## Crystals that contain nitrogen: calculated volume per atom, estimated Vickers hardness, bulk modulus and Poisson's ratio

Here we look at 16 crystals that contain nitrogen. Their volume per atom, estimated Vickers hardness, bulk modulus and Poisson's ratio, given in the table, come from calculations with MACE-MPA-0 carried out in MACE.

| crystal | structure | volume per atom (Å³) | estimated Vickers hardness (GPa) | bulk modulus (GPa) | Poisson's ratio |
|---|---|---|---|---|---|
| Ge2SnN4 | I-42d | 12.906 | 10 | 163.92 | 0.3228 |
| B6P5N | P31m | 11.157 | 15 | 154.70 | 0.2419 |
| Al4GaInN6 | Cm | 11.625 | 15 | 173.91 | 0.2612 |
| Si3N4 | I-43d | 9.751 | 23 | 259.39 | 0.2538 |
| Ga3P2N | Cmc2_1 | 17.312 | 6 | 66.58 | 0.2536 |
| Ga2In5N7 | R3m | 14.891 | 8 | 120.48 | 0.3085 |
| AlGaInN3 | Cc | 12.513 | 13 | 162.22 | 0.2742 |
| Al6As3P2N | P31m | 19.675 | 5 | 86.39 | 0.3276 |
| In6Sb2As2PN | P1 | 27.973 | 3 | 54.64 | 0.3242 |
| Al2GaBP3N | Amm2 | 15.773 | 6 | 82.00 | 0.2850 |
| B3P2N | Imm2 | 10.080 | 15 | 181.70 | 0.2681 |
| Ge3Sn3N8 | R-3m | 11.824 | 15 | 180.27 | 0.2621 |
| AlGa3In4N8 | P3m1 | 13.760 | 9 | 125.83 | 0.2896 |
| Ga3In5N8 | P-4 | 14.305 | 9 | 127.67 | 0.3002 |
| In6Sb2P3N | P3m1 | 27.506 | 2 | 56.89 | 0.3812 |
| Al3BP3N | Amm2 | 15.459 | 7 | 100.55 | 0.2934 |

The estimated Vickers hardness ranges from 2 GPa for In6Sb2P3N up to 23 GPa for Si3N4. Broadly speaking, the crystals with a larger volume per atom are those with a lower estimated Vickers hardness, though the link is a tendency rather than a rule. One exception is In6Sb2As2PN compared with In6Sb2P3N. Its volume per atom of 27.973 Å³ exceeds the 27.506 Å³ of In6Sb2P3N, while its estimated Vickers hardness of 3 GPa is higher than the 2 GPa of In6Sb2P3N. The 8 crystals that contain phosphorus have a mean estimated Vickers hardness of 7 GPa, while the others average 13 GPa.